**Crystals of space group P-43m that contain sulfur: refractive index and elastic constant C12**

This entry lists 9 crystals of space group P-43m that contain sulfur together with their refractive index and elastic constant C12, which I obtained from PBEsol calculations in VASP.

```
crystal  long-wavelength refractive index  C12 (GPa)
Na3AsS4                              1.52       3.16
Na3TaS4                              1.52       2.37
Na3NbS4                              1.54       2.31
Li3TaS4                              1.75       1.37
K4SnS4                               1.92      11.32
Cs4SnS4                              1.97       9.00
NbAg3S4                              2.30      11.49
Zn4SeS3                              2.53      61.63
TaCu3S4                              2.53      15.77
```

Averaged over the 3 crystals that contain sodium, the refractive index is 1.53. For the rest it is 2.17. On the whole, the refractive index is higher where the elastic constant C12 is higher. Na3AsS4 does not fit this: its elastic constant C12 is higher than that of Li3TaS4 (3.16 GPa against 1.37 GPa), yet its refractive index is lower (1.52 against 1.75).